This table lists the density, net spin moment per atom and band gap of 6 crystals that contain magnesium. All values were calculated with r2SCAN in VASP.

| crystal | structure | density (g/cm³) | net moment per atom (μB) | band gap (eV) |
|---|---|---|---|---|
| Mg2ZnNiF8 | P-1 | 4.1 | 0.167 | 3.45 |
| MgMnTeSe | Pmm2 | 4.1 | 0.000 | 2.17 |
| MgZn2CoF8 | P-1 | 4.5 | 0.250 | 1.95 |
| MgMn6Sn6 | P6/mmm | 7.1 | 1.573 | 0.00 |
| Mg2FeF6 | Fm-3m | 3.5 | 0.489 | 0.00 |
| MgMn6Ge6 | P6/mmm | 7.1 | 1.069 | 0.00 |

Across the table, a larger net spin moment per atom tends to go with a smaller band gap. Mg2ZnNiF8 and MgMnTeSe go against this tendency. Mg2ZnNiF8 has the larger net spin moment per atom of the two (0.167 μB against 0.000 μB), yet its band gap (3.45 eV) is larger than that of MgMnTeSe (2.17 eV).